## The phonon-limited hole mobility at 300 K and Debye temperature of crystals of space group R-3m that contain nitrogen

Using Quantum ESPRESSO and PBEsol, we calculated the phonon-limited hole mobility at 300 K and Debye temperature for 6 crystals of space group R-3m that contain nitrogen, and the table shows the results. The mobility also draws on other calculations: HSE06 bands from VASP, and GGA electron–phonon couplings from Quantum ESPRESSO. The mean atomic mass is not a calculated result. It follows directly from each crystal's formula.

\begin{tabular}{lrrr}
\hline
crystal & mean atomic mass (u) & hole mobility at 300 K (cm²/(V s)) & elastic Debye temperature (K) \\
\hline
Y2ScGaN4 & 43.56 & 147.3 & 552.94 \\
ScAlN2 & 24.99 & 326.3 & 946.44 \\
ScAl2GaN4 & 28.08 & 100.6 & 908.25 \\
MgGeN2 & 31.24 & 72.2 & 818.92 \\
YScAl2N4 & 30.48 & 278.7 & 777.49 \\
CdGeN2 & 53.26 & 72.8 & 479.68 \\
\hline
\end{tabular}

A higher mean atomic mass mostly comes with a lower Debye temperature. MgGeN2 and YScAl2N4 go against this trend. MgGeN2 has the higher mean atomic mass (31.24 u against 30.48 u), yet its Debye temperature is higher, at 818.92 K against 777.49 K. No crystal in the table exceeds the Debye temperature of ScAlN2, at 946.44 K, and none falls below that of CdGeN2, at 479.68 K. Averaged over the 3 crystals that contain aluminium, the Debye temperature is 877.39 K. Averaged over all the others, it is 617.18 K.